The table holds 10 point defects in crystals that contain gallium. It lists their defect formation energy, maximum shift of a host atom and outward shift of the neighbours. VASP 6.6.1 was used to compute these with r2SCAN.

```
crystal     crystal structure                                              defect  defect formation energy (eV)  max. shift of a host atom (Å)  mean outward shift of neighbours (Å)
GaBN2                    P3m1                  B-on-Ga antisite, cell of 36 atoms                          -1.6                           0.22                                 -0.22
Y6AlGaC2                Fm-3m                  Ga-on-Y antisite, cell of 30 atoms                           2.1                           0.17                                 -0.17
Ga2Se3                     Cc          Se vacancy (site 1 of 3), cell of 29 atoms                           2.7                           0.74                                 -0.15
Ga3InSb4                P-4m2                 Ga-on-In antisite, cell of 32 atoms                           0.0                           0.13                                 -0.13
Ga6SbAs5                   Cm          As vacancy (site 1 of 5), cell of 23 atoms                           3.1                           0.52                                 -0.12
Ti2Ga2PtRh              P-6m2                 Ga-on-Ti antisite, cell of 36 atoms                           1.5                           0.11                                  0.01
Ga2InSb2As               P3m1  As-on-Ga antisite (next to 4 Sb), cell of 24 atoms                           1.7                           0.16                                  0.11
AlGaAsP                  Pmm2   As-on-Al antisite (site 3 of 3), cell of 24 atoms                           3.0                           0.14                                  0.13
GaInN2                    R3m                 In-on-Ga antisite, cell of 28 atoms                           0.8                           0.16                                  0.16
NaGaSe2                I4/mcm                 Na-on-Ga antisite, cell of 32 atoms                           2.2                           0.32                                  0.30
```

No clear link between the defect formation energy and the outward shift of the neighbours appears in this table.

All defects here carry no charge. The energies refer to exchange of atoms with the pure elements.